Table of volume per atom and density: crystals of the CsCl type

For 10 crystals of the CsCl type, VASP 6.6.1 calculations at the PBE level give the volume per atom and density shown below. Unlike the other columns, mean atomic mass is taken from the formula rather than calculated.

| crystal | volume per atom (Å³) | mean atomic mass (u) | density (g/cm³) |
|---|---|---|---|
| GaW | 15.35 | 126.8 | 13.7 |
| WSn | 18.48 | 151.3 | 13.6 |
| WI | 19.21 | 155.4 | 13.4 |
| TaF | 14.01 | 100.0 | 11.8 |
| DyAl | 23.72 | 94.7 | 6.6 |
| SbS | 21.00 | 76.9 | 6.1 |
| InH | 16.16 | 57.9 | 6.0 |
| AlFe | 11.88 | 41.4 | 5.8 |
| GaF | 15.84 | 44.4 | 4.7 |
| NaZr | 24.39 | 57.1 | 3.9 |

Of all entries, GaW has the highest density (13.7 g/cm³) and NaZr the lowest (3.9 g/cm³). A higher mean atomic mass tends to go with a higher density. WI and GaW break the pattern. The mean atomic mass of WI is higher (155.4 u against 126.8 u), but its density is lower (13.4 g/cm³ against 13.7 g/cm³). Another exception: NaZr has a higher mean atomic mass than AlFe (57.1 u against 41.4 u) and still a lower density (3.9 g/cm³ against 5.8 g/cm³). NaZr is less dense than AlFe despite heavier atoms, because its atoms take up more room: 24.39 Å³ per atom against 11.88 Å³. Density is the mean atomic mass divided by the volume per atom, so the extra room outweighs the extra mass. Mean density: 13.6 g/cm³ for the 3 crystals that contain tungsten, 6.4 g/cm³ for the rest.